Crystals of four elements: Debye temperature, Young's modulus and volume per atom

Below are PBEsol results for 14 crystals of four elements. The calculations were run in the unnamed plane-wave code and give the Debye temperature, Young's modulus and volume per atom of each crystal.

| crystal | structure | elastic Debye temperature (K) | Young's modulus (GPa) | volume per atom (Å³) |
|---|---|---|---|---|
| LiAl3Ag2Te6 | P31m | 192 | 45 | 26.11 |
| Pb8Te4Se3S | I4/mmm | 194 | 70 | 30.73 |
| Al3Sb5As4P4 | P1 | 203 | 37 | 24.33 |
| Zn2Cd4SeS5 | P3m1 | 238 | 54 | 23.32 |
| Cu2GeTeS2 | Imm2 | 297 | 83 | 20.35 |
| Al3InSbAs3 | Cm | 307 | 84 | 25.56 |
| Zr4Ti4CuAg3 | I4mm | 310 | 114 | 18.09 |
| MnAlFeAu | F-43m | 332 | 155 | 13.45 |
| Al2Ga4As3P3 | C2 | 394 | 115 | 21.43 |
| AlIn2Fe3Co6 | Immm | 437 | 212 | 12.21 |
| GaB2SbP2 | P3m1 | 536 | 192 | 16.42 |
| ZrNbMoC2 | R3m | 572 | 325 | 12.95 |
| TaNbW2Si8 | P-1 | 606 | 401 | 13.88 |
| LuYB4C4 | P4/m | 720 | 322 | 9.72 |

Of all crystals listed, TaNbW2Si8 has the highest Young's modulus (401 GPa). Al3Sb5As4P4 has the lowest Young's modulus (37 GPa). In this table, Debye temperature and Young's modulus mostly rise together. A few crystals may depart from this.

An example against the trend is Al3Sb5As4P4. Its Debye temperature of 203 K exceeds the 192 K of LiAl3Ag2Te6. Its Young's modulus of 37 GPa is nonetheless lower than that of LiAl3Ag2Te6, which is 45 GPa. 3 crystals in the table contain tellurium. Their mean Young's modulus is 66 GPa. The remaining crystals average 183 GPa.